Data set of crystals that contain nitrogen with mean nearest-neighbour distance and density of states near the Fermi level

The data set covers 8 crystals that contain nitrogen. For each of them it gives the mean nearest-neighbour distance and density of states near the Fermi level, calculated with HSE06 using the unnamed code.

```
crystal   structure  mean nearest-neighbour distance (Å)  DOS within 0.2 eV of the Fermi level (states/eV per atom)
Sc3InN        Pm-3m                                 2.41                                                       0.40
VMoN2         P-6m2                                 2.09                                                       0.39
TaMo3CN3       P3m1                                 1.94                                                       0.38
TaMoN2        P-6m2                                 2.19                                                       0.38
Zr2N           Pnnm                                 2.26                                                       0.35
TiVN         P4/nmm                                 1.97                                                       0.32
BaPbNCl        Pmm2                                 2.61                                                       0.17
Hf4C3N        Pm-3m                                 2.31                                                       0.13
```

No clear connection between density of states near the Fermi level and mean nearest-neighbour distance can be seen in these data. The largest mean nearest-neighbour distance in the table belongs to BaPbNCl, at 2.61 Å, and the smallest to TaMo3CN3, at 1.94 Å.